### Substitution energy and distance to the site's neighbours of point defects in crystals that contain silicon

Calculated substitution energy and distance to the site's neighbours of 11 point defects in crystals that contain silicon are given below. Method: HSE06. Program: unnamed code.

```
crystal,crystal structure,defect,substitution energy (eV),mean distance to neighbours (Å)
Ta5Si3,I4/mcm,"In-doped, cell of 32 atoms",2.012,2.852
Mg2Si,antifluorite,"Sn-doped, cell of 48 atoms",0.019,2.852
Sc5Si3,P6_3/mcm,"Zr-doped, cell of 48 atoms",0.099,2.842
WMoSi2Ge2,Amm2,"Zr-doped, cell of 36 atoms",0.063,2.710
WSi2,I4/mmm,"Zn-doped, cell of 48 atoms",1.174,2.631
NiSi2,fluorite,"In-doped, cell of 48 atoms",5.305,2.630
Ni3Si,Cu3Au type,"Sb-doped, cell of 32 atoms",1.141,2.539
CoSi2,fluorite,"Ti-doped, cell of 24 atoms",-0.032,2.334
Zr3SiGe2N8,Imm2,"In-doped, cell of 28 atoms",5.985,2.242
SiC,zinc blende,"Cd-doped, cell of 54 atoms",6.597,2.155
TaSi4C5,P3m1,"Ga-doped, cell of 40 atoms",-0.344,2.030
```

Substitution energy and distance to the site's neighbours show no clear relation in this table. All defects are neutral, and their energies are for atom exchange with the pure elements.